Calculated values of mean nearest-neighbour distance, band gap and formation energy follow for 9 crystals with the spinel structure. Method: LDA. Program: CP2K. Mean atomic mass is taken from the formula rather than calculated.

\begin{tabular}{lrrrr}
\hline
crystal & mean nearest-neighbour distance (Å) & band gap (eV) & formation energy (eV/atom) & mean atomic mass (u) \\
\hline
ZnGa2O4 & 1.9646 & 2.59 & -2.056 & 38 \\
Al2CdS4 & 2.4163 & 2.45 & -1.135 & 42 \\
FeNi2S4 & 2.1168 & 0.00 & -0.618 & 43 \\
Co2NiS4 & 2.1365 & 0.00 & -0.735 & 44 \\
Ga2CdO4 & 2.0203 & 1.73 & -1.881 & 45 \\
CaIn2O4 & 2.1916 & 2.03 & -2.236 & 48 \\
Ga2CdS4 & 2.4487 & 1.32 & -0.722 & 54 \\
In2CuS4 & 2.3495 & 0.00 & -0.578 & 60 \\
In2CdS4 & 2.5392 & 1.05 & -0.732 & 67 \\
\hline
\end{tabular}

A larger band gap tends to go with a lower formation energy, though not in every case. Not every pair follows the tendency. Ga2CdS4 has a larger band gap than Co2NiS4 (1.32 eV and 0.00 eV), but its formation energy is higher (−0.722 eV/atom and −0.735 eV/atom).

In2CuS4 has the highest formation energy in the table, at −0.578 eV/atom, and CaIn2O4 the lowest, at −2.236 eV/atom. There is no steady trend in the formation energy across Al2CdS4 −1.135 eV/atom, Ga2CdS4 −0.722 eV/atom, In2CdS4 −0.732 eV/atom, a series in which one element descends one group. Mean formation energy: −0.753 eV/atom for the 6 crystals that contain sulfur, −2.058 eV/atom for the rest.